# Films with (110) faces: calculated work function and density of states near the Fermi level

Using GPAW 26.7.0 with r2SCAN, we calculated the work function and density of states near the Fermi level of 14 films with (110) faces, and the results are collected in the table. Geometries come from an earlier relaxation with PBEsol.

| crystal | crystal structure | film | work function (eV) | DOS within 0.2 eV of the Fermi level (states/eV per atom) |
|---|---|---|---|---|
| TiSiGe(110) | C2/c | 7.6 Å | 3.389 | 0.55 |
| Al(110) | fcc | 5.6 Å | 4.147 | 0.42 |
| Ti4CuAg(110) | P4/mmm | 4.1 Å | 3.931 | 1.56 |
| Li2GaIr(110) | F-43m | 6.3 Å | 3.744 | 0.22 |
| HfW(110) | CsCl type | 11.6 Å | 4.411 | 1.32 |
| Mo(110) | bcc | 11.1 Å | 4.518 | 0.74 |
| Hf2Pd(110) | I4/mmm | 4.6 Å | 4.049 | 1.07 |
| BaHg(110) | CsCl type | 11.6 Å | 2.548 | 0.84 |
| In6CuAg(110) | C2/m | 3.9 Å | 4.261 | 0.43 |
| HfTiCN(110) | P4/mmm | 4.5 Å | 2.627 | 0.31 |
| AlCu(110) | P4/mmm | 6.0 Å | 4.562 | 0.33 |
| CoSi2(110) | – | 9 Å, Si at the surface | 4.960 | 0.53 |
| In4Cu(110) | Ccce | 10.9 Å | 4.209 | 0.36 |
| Ta3Co2Mo(110) | Fmm2 | 4.2 Å | 4.145 | 1.08 |

Here, density of states near the Fermi level and work function show no consistent connection. CoSi2(110) has the largest work function in the table, at 4.960 eV, and BaHg(110) the smallest, at 2.548 eV. Averaged over the 3 crystals that contain titanium, the work function is 3.316 eV. For the rest, it is 4.141 eV.